# Calculated density, volume per atom and formation energy of crystals of space group R3m

For 10 crystals of space group R3m, the table gives the density, volume per atom and formation energy as PBEsol calculations in VASP yield them. Unlike the other columns, the mean atomic mass needs no calculation, since the formula fixes it.

| crystal | density (g/cm³) | mean atomic mass (u) | volume per atom (Å³) | formation energy (eV/atom) |
|---|---|---|---|---|
| Zn4CdO5 | 5.970 | 45.4 | 12.63 | −1.361 |
| LiNi3AgSbO8 | 5.956 | 38.6 | 10.77 | −1.056 |
| SrZnTeSe | 5.619 | 89.9 | 26.56 | −0.971 |
| RuBiO3 | 9.478 | 71.6 | 12.55 | −0.925 |
| Ti3VWC5 | 7.495 | 43.8 | 9.71 | −0.686 |
| Al4Ga3As2P5 | 3.509 | 44.4 | 21.02 | −0.469 |
| AgPd2Sn | 11.099 | 109.9 | 16.44 | −0.354 |
| GaSiP | 3.555 | 42.9 | 20.05 | −0.248 |
| Sb3As4P | 6.044 | 87.0 | 23.90 | 0.040 |
| BSbN2 | 6.330 | 40.1 | 10.53 | 0.216 |

At the top of the range in formation energy stands BSbN2 with 0.216 eV/atom. At the bottom stands Zn4CdO5 with −1.361 eV/atom. The density and the formation energy show no clear relation in this table. For Zn4CdO5 the density is 5.970 g/cm³ and for Sb3As4P it is 6.044 g/cm³, almost the same, but the formation energy reaches −1.361 eV/atom and 0.040 eV/atom respectively.